## Crystals that contain nickel and their elastic constant C12 and Fermi velocity

Using SIESTA at the PBEsol level, we obtain the elastic constant C12 and Fermi velocity for 9 crystals that contain nickel. The table below summarizes them.

| crystal | structure | C12 (GPa) | mean Fermi velocity (×10⁵ m/s) |
|---|---|---|---|
| NiO | rock salt | 140 | 3.5 |
| Al2Ni | antifluorite | 81 | 8.9 |
| NiCuAgBi | F-43m | 112 | 5.9 |
| ScZn2Ni | Heusler | 130 | 5.2 |
| Ni3Pt | Cu3Au type | 204 | 2.4 |
| ZnNi2Ge | Heusler | 202 | 6.2 |
| Al3Ni | Cu3Au type | 90 | 7.1 |
| Mg3Ni | Cu3Au type | 55 | 7.4 |
| ZnNi2Pb | Heusler | 134 | 5.7 |

Among these crystals, Ni3Pt has the highest elastic constant C12, 204 GPa, and Mg3Ni the lowest, 55 GPa. On the whole, the Fermi velocity falls as the elastic constant C12 rises, although the trend admits exceptions. ZnNi2Ge and ScZn2Ni depart from the trend. With an elastic constant C12 of 202 GPa, ZnNi2Ge exceeds ScZn2Ni (130 GPa), yet the Fermi velocity of ZnNi2Ge, 6.2 ×10⁵ m/s, is higher than that of ScZn2Ni, 5.2 ×10⁵ m/s.